## The minimum direct gaps of crystals of space group P3m1

For this comparison I took 9 crystals of space group P3m1 and calculated their minimum direct gaps with HSE06@PBE, using GPAW. The structures themselves come from an earlier relaxation with r2SCAN+rVV10. The mean atomic mass in the table follows from the formula alone, not from any calculation.

| crystal | minimum direct gap (eV) | mean atomic mass (u) |
|---|---|---|
| Mo2Te3Se | 1.25 | 108.9 |
| PbSnS2 | 1.36 | 97.5 |
| PbBr2 | 3.31 | 122.3 |
| ZnPbS2 | 2.20 | 84.2 |
| W2Te3Se | 1.29 | 138.2 |
| HgPbS2 | 1.74 | 118.0 |
| GeBi3SbSe7 | 0.66 | 114.5 |
| GeBi3SbS7 | 1.12 | 87.1 |
| GaBN2 | 2.17 | 27.1 |

PbBr2 has the largest minimum direct gap here (3.31 eV), while GeBi3SbSe7 sits at the other end with 0.66 eV. In this table I find no clear connection between the minimum direct gap and the mean atomic mass.